Below are vdW-DF-C09 values of elastic constant C44, volume per atom, density and band gap for 7 crystals that contain hafnium, obtained with SIESTA.

```
crystal      structure  C44 (GPa)  volume per atom (Å³)  density (g/cm³)  band gap (eV)
HfO2          I4_1/amd      23.67                 13.92            8.367            4.3
HfZn2      cubic Laves      76.22                 15.75           10.866            0.0
HfCd2      cubic Laves      56.14                 20.23           11.034            0.0
HfSeS            P-3m1      15.99                 23.04            6.955            0.3
HfCdMoO6          P312      44.47                 12.56            7.093            2.0
HfPtSi    half-Heusler      87.31                 18.54           11.993            1.3
HfNF      half-Heusler      14.76                 11.27           10.389            3.8
```

Extremes of elastic constant C44: HfPtSi at 87.31 GPa and HfNF at 14.76 GPa. A higher density tends to go with a higher elastic constant C44. Counter to this, the elastic constant C44 of HfNF (14.76 GPa) is lower than that of HfCdMoO6 (44.47 GPa), although HfNF has the higher density (10.389 g/cm³ against 7.093 g/cm³).